Crystals that contain scandium: maximum zone-centre phonon frequency without LO shift and mean nearest-neighbour distance

We consider 10 crystals that contain scandium. Their maximum zone-centre phonon frequency without LO shift and mean nearest-neighbour distance were calculated with the unnamed code at the PBEsol level and are listed below.

```
crystal	structure	max. phonon at Γ, no LO shift (cm⁻¹)	mean nearest-neighbour distance (Å)
Sc2AlN3	C2/c	680.7	2.12
SrSc2NbO6	R32	732.8	2.00
Sc5As4Se	I4/m	257.9	2.68
Li12Sc4SO11	Amm2	700.6	1.95
Sc4AlInN6	Pm	671.1	2.18
ScAu7Pt	Imm2	221.8	2.81
ScCd	CsCl type	176.6	3.02
YSc2In2N5	R-3m	598.1	2.30
Sc3AlN4	Cmmm	692.0	2.17
YSc2N3	Immm	548.0	2.25
```

Of the crystals listed, SrSc2NbO6 has the highest maximum zone-centre phonon frequency without LO shift, 732.8 cm⁻¹, and ScCd the lowest, 176.6 cm⁻¹. The mean nearest-neighbour distance and the maximum zone-centre phonon frequency without LO shift tend to move in opposite directions: where the mean nearest-neighbour distance is larger, the maximum zone-centre phonon frequency without LO shift is usually lower. Compare SrSc2NbO6 with Li12Sc4SO11. The mean nearest-neighbour distance is larger for SrSc2NbO6 (2.00 Å, against 1.95 Å), while the maximum zone-centre phonon frequency without LO shift of SrSc2NbO6 is higher (732.8 cm⁻¹, against 700.6 cm⁻¹). Separating the 5 crystals that contain nitrogen from the others gives mean maximum zone-centre phonon frequencies without LO shift of 638.0 cm⁻¹ and 417.9 cm⁻¹, respectively.